We calculated the static permittivity, birefringence and isotopically pure lattice thermal conductivity at 300 K of 6 crystals that contain sulfur with PBEsol as implemented in VASP 6.6.1, and the values are collected in the table.

| crystal | structure | static relative permittivity | birefringence, extraordinary less ordinary index | lattice thermal conductivity at 300 K, single isotopes (W/(m K)) |
|---|---|---|---|---|
| Rb2S | antifluorite | 6 | 0.000 | 3 |
| MgIn2S4 | spinel | 12 | 0.000 | 6 |
| MgBeCdS3 | P3m1 | 9 | 0.013 | 6 |
| Li8Se3S | Pm-3m | 8 | 0.000 | 8 |
| MgS | P6_3mc | 7 | 0.007 | 24 |
| Be2SeS | I-42d | 8 | 0.001 | 75 |

In this set of crystals, the static permittivity varied without any apparent dependence on the birefringence.